Crystals that contain bismuth: computed mean nearest-neighbour distance, band gap, density and formation energy

This memo covers 8 crystals that contain bismuth. For each one the table gives mean nearest-neighbour distance, band gap, density and formation energy, as calculated with TM in VASP.

```
crystal,structure,mean nearest-neighbour distance (Å),band gap (eV),density (g/cm³),formation energy (eV/atom)
Al2GaCd3Bi3Te3,Cm,2.71,0.0,6.19,-0.0678
PtBi,NiAs type,2.81,0.0,14.82,-0.2287
Si2Bi2O7,Fd-3m,1.94,2.6,8.03,-1.9991
InNiBi,half-Heusler,2.74,0.0,10.02,-0.0487
Sn2Bi2O7,Fd-3m,2.14,2.6,8.41,-1.6580
CdBiO3,R3,2.19,0.9,8.46,-1.1485
Ge2Bi2O7,Fd-3m,2.02,2.5,8.44,-1.5869
Al2GaBi2P,Imm2,2.49,0.0,5.82,0.0326
```

For formation energy, the range runs from −1.9991 eV/atom for Si2Bi2O7 up to 0.0326 eV/atom for Al2GaBi2P. Sorting by formation energy mostly sorts by band gap in reverse: crystals with a higher formation energy generally show a smaller band gap.